We calculated the density of states near the Fermi level, net spin moment per atom and degree of spin polarisation near the Fermi level of 10 crystals that contain nickel with r2SCAN, using VASP 6.6.1, and collect the results here. Structure relaxation had been done separately, with PBE. The mean atomic mass is included for reference and follows from the formula, not from any calculation.

| crystal | DOS within 0.2 eV of the Fermi level (states/eV per atom) | net moment per atom (μB) | degree of spin polarisation (%) | mean atomic mass (u) |
|---|---|---|---|---|
| Ni2CuO3 (P-3m1) | 0.432 | 0.50 | 100.0 | 38.2 |
| Fe3Ni (Cu3Au type) | 0.995 | 2.28 | 74.8 | 56.6 |
| Fe2CoNi (Pmm2) | 0.821 | 2.02 | 67.6 | 57.3 |
| Fe3Co2Ni (P4/mmm) | 0.823 | 2.24 | 66.8 | 57.3 |
| MnCoNi6 (C2/m) | 0.869 | 1.22 | 66.5 | 58.3 |
| CoNiCu2 (Cmmm) | 0.793 | 0.59 | 61.1 | 61.2 |
| FeNi2Pt (Pmmm) | 0.778 | 1.23 | 59.0 | 92.1 |
| Mn2Ni3Pd3N2 (P4mm) | 0.590 | 1.03 | 49.7 | 63.3 |
| MnFeNi2 (I-4m2) | 0.446 | 1.98 | 35.5 | 57.0 |
| Mn2Al4GaNi (Pmmm) | 0.362 | 0.71 | 8.3 | 43.3 |

There is a tendency for the net spin moment per atom and the density of states near the Fermi level to rise together, so a larger net spin moment per atom usually comes with a higher density of states near the Fermi level. The trend does not hold for MnFeNi2 and CoNiCu2. With 1.98 μB against 0.59 μB, MnFeNi2 has the larger net spin moment per atom, and still its density of states near the Fermi level, at 0.446 states/eV per atom, is lower than that of CoNiCu2, at 0.793 states/eV per atom.

Crystals that contain cobalt, 4 in this table, average 0.827 states/eV per atom in density of states near the Fermi level, while the others average 0.601 states/eV per atom. The density of states near the Fermi level is highest for Fe3Ni, with 0.995 states/eV per atom, and lowest for Mn2Al4GaNi, with 0.362 states/eV per atom.